## Table of density and formation energy: crystals that contain carbon

Using VASP 6.6.1, the density and formation energy of 16 crystals that contain carbon were calculated with r2SCAN. The results are set out in the table below. The mean atomic mass is not a result of the calculations. It follows directly from the chemical formula. Whether all of these crystals can be made is not something calculations of this sort can settle. Some of them exist only on paper.

\begin{tabular}{lrrr}
\hline
crystal & mean atomic mass (u) & density (g/cm³) & formation energy (eV/atom) \\
\hline
SnC3 (P-4m2) & 39 & 6.2 & 1.4732 \\
Si4Ge3Pb2C3 (Cm) & 65 & 5.8 & 0.4246 \\
W5Mo2C7 (Cm) & 85 & 13.6 & -0.2143 \\
MoC (WC type) & 54 & 8.6 & -0.2132 \\
Al2CS (P-4m2) & 25 & 2.7 & -0.7129 \\
HfV4C3 (P6\_3/mmc) & 52 & 7.8 & -0.5031 \\
TiTaCN (R3m) & 64 & 10.1 & -1.2707 \\
Zr2CN (Pnma) & 52 & 6.9 & -1.3929 \\
Hf2SnC (P6\_3/mmc) & 122 & 11.7 & -0.8797 \\
ZrTa4C5 (R-3m) & 88 & 12.7 & -0.8118 \\
LaLuCO (R3m) & 85 & 8.6 & -1.8075 \\
Ti2Mo2C3 (R3m) & 46 & 6.7 & -0.4200 \\
Pb9C (I-4) & 188 & 9.9 & 0.3579 \\
NaLiCO3 (C2/m) & 15 & 2.4 & -1.8752 \\
NbWC (P4/nmm) & 96 & 12.2 & -0.4315 \\
Si4Ge2Sn3C5 (Cm) & 48 & 5.3 & 0.3768 \\
\hline
\end{tabular}

- Looking down the column for density, we find the highest value for W5Mo2C7 (13.6 g/cm³) and the lowest for NaLiCO3 (2.4 g/cm³).
- On the whole, the density is higher where the mean atomic mass is higher, though the tendency is not without exceptions.
- An exception is Pb9C: its mean atomic mass is higher than that of W5Mo2C7 (188 u against 85 u), yet its density is lower (9.9 g/cm³ against 13.6 g/cm³).
- Pb9C is the less dense of the two even though its atoms are heavier. This is because they take up more room, 31.50 Å³ per atom against 10.44 Å³ for W5Mo2C7, and density is the mean atomic mass divided by the volume per atom.
- Another counter-example is provided by Si4Ge3Pb2C3 and HfV4C3. Of the two, Si4Ge3Pb2C3 has the higher mean atomic mass (65 u against 52 u), but its density (5.8 g/cm³) is lower than that of HfV4C3 (7.8 g/cm³).
- Si4Ge3Pb2C3 falls below HfV4C3 in density despite its heavier atoms, because its volume per atom of 18.74 Å³ exceeds that of HfV4C3, 11.18 Å³, and density is the ratio of mean atomic mass to volume per atom.